Listed below are the calculated formation energy, volume per atom and density of 17 crystals that contain titanium. The calculations were done with MACE-MPA-0+D3(BJ) in MACE 0.3.16. No calculation is needed for the mean atomic mass, which follows from the formula.

| crystal | formation energy (eV/atom) | volume per atom (Å³) | mean atomic mass (u) | density (g/cm³) |
|---|---|---|---|---|
| Zr2HfTiO8 (P-4m2) | −3.4581 | 11.0 | 45 | 6.72 |
| HfTiO4 (Pmmm) | −3.4473 | 11.6 | 48 | 6.95 |
| Hf3TiO8 (Immm) | −3.6047 | 12.0 | 59 | 8.18 |
| LaTiNO2 (Pmma) | −2.8868 | 12.2 | 47 | 6.33 |
| BaCaTi2O6 (Pmm2) | −3.3239 | 12.4 | 37 | 4.94 |
| BaSrTi2O6 (I4mm) | −3.3469 | 12.5 | 42 | 5.52 |
| HfTiO4 (C2/m) | −3.4768 | 12.8 | 48 | 6.28 |
| Hf2TiSnPb4O12 (I4mm) | −2.4270 | 13.9 | 77 | 9.25 |
| ZrTiPb2O6 (Amm2) | −2.5627 | 13.9 | 65 | 7.78 |
| Ba2HfTiO6 (Amm2) | −3.4679 | 14.0 | 60 | 7.09 |
| Ti4Ni4Si3Ge (P-43m) | −0.7239 | 14.1 | 49 | 5.74 |
| Ba3Ti2O7 (Fmm2) | −3.2494 | 14.5 | 52 | 5.92 |
| Zr2TiSi3O12 (P2) | −3.0819 | 15.8 | 28 | 2.96 |
| Zr3TiNi4Ge4 (P-43m) | −0.7383 | 16.1 | 71 | 7.29 |
| ZrTi3S8 (Cmmm) | −1.3382 | 19.8 | 41 | 3.44 |
| ZrHf2Ti2S10 (C2) | −1.5527 | 20.6 | 58 | 4.64 |
| Zr2HfTiS8 (C222) | −1.4532 | 21.6 | 55 | 4.27 |

In most cases, a larger volume per atom goes together with a higher formation energy. Ba2HfTiO6 is an exception to this trend: its volume per atom is larger than that of LaTiNO2 (14.0 Å³ against 12.2 Å³), yet its formation energy is lower (−3.4679 eV/atom against −2.8868 eV/atom). The largest volume per atom in the table belongs to Zr2HfTiS8, with 21.6 Å³, and the smallest volume per atom to Zr2HfTiO8, with 11.0 Å³.

Calculations of this kind do not show whether all of these crystals can be made, and some of them exist only on paper.